Table of band gaps for crystals of two elements

Ran 9 crystals of two elements in VASP 6.6.1 with AM05+SOC. The table lists the resulting band gaps. Crystal structures: relaxed with PBEsol first. The values here were calculated on those. The mean atomic mass column comes from the formula, not from the calculations.

| crystal | structure | band gap (eV) | mean atomic mass (u) |
|---|---|---|---|
| Sn3As2 | Pn-3m | 0.0 | 101.2 |
| TaN | WC type | 0.0 | 97.5 |
| SiSn | R3m | 0.0 | 73.4 |
| LaC2 | I4/mmm | 0.0 | 54.3 |
| NaBr | rock salt | 4.1 | 51.4 |
| NaCl | rock salt | 5.2 | 29.2 |
| CaC2 | I4/mmm | 1.1 | 21.4 |
| NaF | rock salt | 6.3 | 21.0 |
| SiC | P6_3mc | 2.1 | 20.0 |

Mean atomic mass and band gap tend to move in opposite directions here. There are exceptions. One case that does not fit: NaBr against CaC2. The mean atomic mass of NaBr is higher (51.4 u against 21.4 u). Its band gap is larger (4.1 eV against 1.1 eV).

Similar mean atomic mass, different band gap: CaC2 (21.4 u, 1.1 eV) and NaF (21.0 u, 6.3 eV). One element changes down a group: NaF 6.3 eV, NaCl 5.2 eV, NaBr 4.1 eV. Band gap falls at each step. 3 crystals contain sodium. Their mean band gap is 5.2 eV. The others average 0.5 eV.